This table covers 11 point defects in crystals that contain sulfur. Its columns hold the maximum shift of a host atom and gap between filled and empty levels, which we obtain from PBE calculations in the unnamed plane-wave code.

```
crystal	crystal structure	defect	max. shift of a host atom (Å)	gap between filled and empty levels (eV)
MgCd4Te4S	Cm	Cd vacancy (site 1 of 4), cell of 29 atoms	0.2	0.00
BiSI	Pnma	I vacancy, cell of 23 atoms	0.2	0.00
Zn7HgSe2S6	Cm	Zn vacancy (site 5 of 7), cell of 31 atoms	0.2	0.00
Cd4SeS3	P3m1	Cd vacancy (site 1 of 4), cell of 31 atoms	0.2	0.00
SnS2	Fd-3m	Sn vacancy, cell of 47 atoms	0.8	0.08
Sn2SeS3	–	Sn-on-Se antisite, sheet, cell of 36 atoms	0.7	0.56
Cd5Se4S	Imm2	S-on-Se antisite (site 2 of 2), cell of 30 atoms	0.1	0.57
Na2AgBi3S6	C2/m	Ag-on-Na antisite, cell of 24 atoms	0.1	0.79
WMoS4	–	Mo-on-W antisite, sheet, cell of 36 atoms	0.0	1.68
Zn6SeS5	Cm	Se-on-S antisite (site 2 of 5), cell of 24 atoms	0.1	1.72
NaLuSeS	I4_1md	S-on-Se antisite, cell of 32 atoms	0.1	2.01
```

The maximum shift of a host atom and the gap between filled and empty levels mostly move in opposite directions in this table. The tendency fails for the Sn vacancy in SnS2 against the Cd vacancy in MgCd4Te4S: the maximum shift of a host atom of the Sn vacancy in SnS2 is larger (0.8 Å versus 0.2 Å), and still its gap between filled and empty levels is larger (0.08 eV versus 0.00 eV).